Summary of formation energy, density of states near the Fermi level and volume per atom for crystals of three elements

The table below gives the calculated formation energy, density of states near the Fermi level and volume per atom of 9 crystals of three elements, obtained with r2SCAN in GPAW.

```
crystal   structure  formation energy (eV/atom)  DOS within 0.2 eV of the Fermi level (states/eV per atom)  volume per atom (Å³)
Ta6CN2         P312                      −0.935                                                      0.284                 13.45
Al5CuPt          Cm                      −0.341                                                      0.306                 15.25
TaVW2          Pmmm                      −0.051                                                      0.906                 15.82
Ta6PtRh      P4/mmm                      −0.175                                                      0.768                 17.25
CoPdSn2       P-3m1                      −0.171                                                      0.538                 18.38
MgSc2Ga2     P4/mbm                      −0.576                                                      0.629                 19.95
Ti3AlGe       Pm-3m                       0.225                                                      0.867                 20.12
Hf4CdPt        C2/m                      −0.427                                                      0.553                 20.40
CaAgGe        P-62m                      −0.441                                                      0.475                 21.44
```

In most cases a crystal with a higher density of states near the Fermi level also has a higher formation energy. Compare MgSc2Ga2 and Al5CuPt: 0.629 states/eV per atom against 0.306 states/eV per atom for the density of states near the Fermi level, but −0.576 eV/atom against −0.341 eV/atom for the formation energy, so the formation energy of MgSc2Ga2 is lower despite its higher density of states near the Fermi level.